For 7 crystals of three elements, the table lists the maximum zone-centre phonon frequency without LO shift, band gap and mean nearest-neighbour distance as computed with revTPSS. I ran all calculations in VASP.

| crystal | structure | max. phonon at Γ, no LO shift (cm⁻¹) | band gap (eV) | mean nearest-neighbour distance (Å) |
|---|---|---|---|---|
| InBN2 | P-4m2 | 870.38 | 0.6 | 1.7833 |
| InB3P4 | P-43m | 640.54 | 0.0 | 2.0976 |
| SrTiO3 | cubic perovskite | 557.81 | 1.9 | 2.1276 |
| PbTiO3 | cubic perovskite | 533.59 | 1.6 | 2.1385 |
| Li2ClF | P4/mmm | 497.37 | 6.8 | 2.3077 |
| Al2SbP | R3m | 413.15 | 0.5 | 2.4536 |
| LuAgS2 | R-3m | 300.07 | 1.8 | 2.6584 |

I find the highest maximum zone-centre phonon frequency without LO shift for InBN2 and the lowest for LuAgS2, at 870.38 cm⁻¹ and 300.07 cm⁻¹ respectively. In this set, the mean nearest-neighbour distance and the maximum zone-centre phonon frequency without LO shift rank the crystals in strictly opposite order.